## Calculated basal-plane thermal expansion coefficient at 300 K, formation energy and heat capacity at 300 K of crystals of space group P-6m2

Using PET-OMAD-S in UPET 0.3.1, we obtained the basal-plane thermal expansion coefficient at 300 K, formation energy and heat capacity at 300 K of 10 crystals of space group P-6m2. The table shows them.

| crystal | basal-plane thermal expansion coefficient at 300 K (×10⁻⁶/K) | formation energy (eV/atom) | isobaric heat capacity at 300 K (J/(K·mol of atoms)) |
|---|---|---|---|
| BaPdAs | 5.3 | −0.9101 | 25.0 |
| SiSn | 5.7 | 0.1282 | 22.5 |
| BaAgAs | 11.2 | −0.7488 | 25.0 |
| Al2CuPt | 12.2 | −0.4317 | 23.6 |
| TiVC2 | 5.1 | −0.4862 | 17.3 |
| TiNbC2 | 3.6 | −0.5377 | 18.0 |
| ZrHfN2 | 6.5 | −1.9269 | 19.8 |
| ZrTiN2 | 7.2 | −1.8472 | 19.1 |
| ZrWC2 | 4.1 | −0.2098 | 18.1 |
| TaVN2 | 4.7 | −1.3273 | 18.3 |

In most cases, a higher heat capacity at 300 K goes with a larger basal-plane thermal expansion coefficient at 300 K. An exception is BaPdAs. Its heat capacity at 300 K of 25.0 J/(K·mol of atoms) is higher than the 19.1 J/(K·mol of atoms) of ZrTiN2. Its basal-plane thermal expansion coefficient at 300 K of 5.3 ×10⁻⁶/K is smaller than the 7.2 ×10⁻⁶/K of ZrTiN2. On average, the heat capacity at 300 K is 17.8 J/(K·mol of atoms) for the 3 crystals that contain carbon. For the rest, it is 21.9 J/(K·mol of atoms).